**Films with (110) faces: ionisation energy, electron affinity and band gap**

Listed here are 6 films with (110) faces together with their ionisation energy, electron affinity and band gap, each value having been calculated at the LDA level in GPAW. The crystal structures used in these calculations had previously been relaxed with PBE.

```json
[
  {"crystal": "SiC(110)", "crystal structure": "zinc blende", "film": "4.6 Å, H-capped", "ionisation energy (eV)": 5.4, "electron affinity (eV)": 2.808, "band gap (eV)": 2.6},
  {"crystal": "GaCuSe2(110)", "crystal structure": "I-42d", "film": "6.0 Å", "ionisation energy (eV)": 5.6, "electron affinity (eV)": 4.833, "band gap (eV)": 0.8},
  {"crystal": "AlAs(110)", "crystal structure": "zinc blende", "film": "6.1 Å", "ionisation energy (eV)": 5.6, "electron affinity (eV)": 5.239, "band gap (eV)": 0.3},
  {"crystal": "GaSb(110)", "crystal structure": "zinc blende", "film": "8.8 Å", "ionisation energy (eV)": 4.8, "electron affinity (eV)": 4.318, "band gap (eV)": 0.5},
  {"crystal": "InAs(110)", "crystal structure": "zinc blende", "film": "13.1 Å", "ionisation energy (eV)": 5.1, "electron affinity (eV)": 4.683, "band gap (eV)": 0.4},
  {"crystal": "InSb(110)", "crystal structure": "zinc blende", "film": "9.3 Å", "ionisation energy (eV)": 4.8, "electron affinity (eV)": 4.186, "band gap (eV)": 0.6}
]
```

As a rule, those crystals whose electron affinity is larger have a band gap that is smaller. Not every pair follows the trend. GaCuSe2(110), whose electron affinity is larger than that of GaSb(110) (4.833 eV versus 4.318 eV), has a band gap of 0.8 eV, which is larger than the 0.5 eV found for GaSb(110). At the upper end of the range of band gaps stands SiC(110) with 2.6 eV, and at the lower end AlAs(110) with 0.3 eV.